The table below lists the band gap on the k-point mesh and net spin moment per atom of 12 crystals that contain lithium, calculated with r2SCAN in VASP. All structures had first been relaxed with a separate method, PBE+U. Gaps under 0.1 eV are given as zero. Keep in mind that such calculations cannot show whether every one of these crystals can be made, and some are known only on paper.

\begin{tabular}{lrr}
\hline
crystal & gap on the k-point mesh (eV) & net moment per atom (μB) \\
\hline
Li3V8ZnO16 (P-4m2) & 0.00 & 0.0 \\
Li2Fe2TeO6 (C2/m) & 0.00 & 0.0 \\
Li6V2MnF18 (P1) & 0.00 & 0.1 \\
LiVPO5 (Aem2) & 1.29 & 0.1 \\
Na6Li2CrO6 (R-3) & 0.36 & 0.1 \\
LiNiAg2O3 (P1) & 0.00 & 0.1 \\
Li14Fe2O9 (P1) & 0.83 & 0.3 \\
Li2ZrFeF8 (I-4) & 1.14 & 0.3 \\
LiYCr2O6 (Pmn2\_1) & 0.13 & 0.4 \\
Cs2Li3FeO4 (Ibam) & 1.80 & 0.5 \\
LiMnAgF4 (P4\_122) & 1.45 & 0.7 \\
LiCr2AgO4 (P6\_3/mmc) & 1.83 & 0.8 \\
\hline
\end{tabular}

Compare the net spin moment per atom and band gap on the k-point mesh columns: a larger net spin moment per atom tends to go with a larger band gap on the k-point mesh. An exception is LiYCr2O6: its net spin moment per atom is larger than that of LiVPO5 (0.4 μB against 0.1 μB), yet its band gap on the k-point mesh is smaller (0.13 eV against 1.29 eV).